# Comparing lattice parameter c and effective electron mass among crystals of space group P3m1 that contain hydrogen

The table below lists the lattice parameter c and effective electron mass of 8 crystals of space group P3m1 that contain hydrogen. All values were calculated with PBEsol in VASP 6.6.1.

```
crystal        c (Å)  electron mass (mₑ)
SrAlSnH        4.965                0.21
SrAlGeH        4.840                0.22
SrAlSiH        4.799                0.24
Ba4AlGa3Si4H4  5.084                0.30
KLuCdH6        3.894                0.39
KLuMgH6        3.730                0.46
KLaZnH6        4.189                0.50
KYMgH6         3.855                0.54
```

Broadly speaking, the lattice parameter c decreases as the effective electron mass increases in this set, so that a larger effective electron mass generally means a smaller lattice parameter c. The trend does not hold for Ba4AlGa3Si4H4 and SrAlGeH. Although the effective electron mass of Ba4AlGa3Si4H4 is larger (0.30 mₑ compared with 0.22 mₑ), its lattice parameter c of 5.084 Å is larger than the 4.840 Å of SrAlGeH. Among these crystals, the effective electron mass is largest for KYMgH6 and smallest for SrAlSnH, with values of 0.54 mₑ and 0.21 mₑ respectively. The 4 crystals that contain potassium have a mean effective electron mass of 0.47 mₑ, while the others have a mean of 0.24 mₑ. In the series SrAlSiH 0.24 mₑ, SrAlGeH 0.22 mₑ, SrAlSnH 0.21 mₑ, a single element is replaced by the next one down its group, and each replacement lowers the effective electron mass.